Table of bulk modulus and band gap for crystals of three elements

Below are the bulk modulus and band gap of 11 crystals of three elements. The calculations used PBE as implemented in VASP.

```
crystal          structure  bulk modulus (GPa)  band gap (eV)
ZrTaN2               P-6m2              286.92          0.000
Sc3AlN4               R-3m              207.70          0.246
Nb2SiN              P4/mmm              193.00          0.000
NbNiSi        half-Heusler              176.25          0.000
CaRuO3    cubic perovskite              164.54          0.000
GaIn3N4                 Pm              129.51          0.000
ZrHfBe10            P6/mmm              129.51          0.000
AlWBi                 I4mm              121.20          0.000
BaTiO3                 R3m               94.65          2.566
MgHgS2              P4/mmm               71.67          0.000
Li2CdPt              F-43m               66.35          0.000
```

The band gap does not follow the bulk modulus in any clear way here. The 4 crystals that contain nitrogen have a mean bulk modulus of 204.28 GPa, the others a mean of 117.74 GPa.